The following 10 indium-doped crystals are shown with substitution energy and density of states near the Fermi level. The calculations used r2SCAN and were run in GPAW.

```
crystal   crystal structure                      defect  substitution energy (eV)  DOS within 0.4 eV of the Fermi level (states/eV per atom)
MoC                P6_3/mmc  In-doped, cell of 32 atoms                      5.40                                                      0.426
Li2CdAu             Heusler  In-doped, cell of 32 atoms                     -0.15                                                      0.278
Li4Mg3Cd               R-3m  In-doped, cell of 32 atoms                     -0.93                                                      0.340
Zr3TiSi4                 Pm  In-doped, cell of 32 atoms                      1.77                                                      0.343
Si3Sn2C                P3m1  In-doped, cell of 24 atoms                      0.68                                                      0.189
Si7Sn                  P3m1  In-doped, cell of 32 atoms                      0.85                                                      0.108
CaNiGe               P4/nmm  In-doped, cell of 24 atoms                      0.63                                                      0.648
SrAlSi                P-6m2  In-doped, cell of 24 atoms                      0.14                                                      0.360
Li2Si                  R-3m  In-doped, cell of 24 atoms                      0.23                                                      0.176
Ti3Au                 Pm-3n  In-doped, cell of 32 atoms                      0.74                                                      0.979
```

Of these crystals, In-doped Ti3Au has the highest density of states near the Fermi level, at 0.979 states/eV per atom. In-doped Si7Sn has the lowest density of states near the Fermi level, at 0.108 states/eV per atom. Knowing the substitution energy of a crystal here says little about its density of states near the Fermi level. The table can be split by whether the crystals contain silicon. The 5 that do have a mean density of states near the Fermi level of 0.235 states/eV per atom. The others have a mean of 0.534 states/eV per atom. The energies are for neutral defects. The reference for exchanged atoms is the pure elements.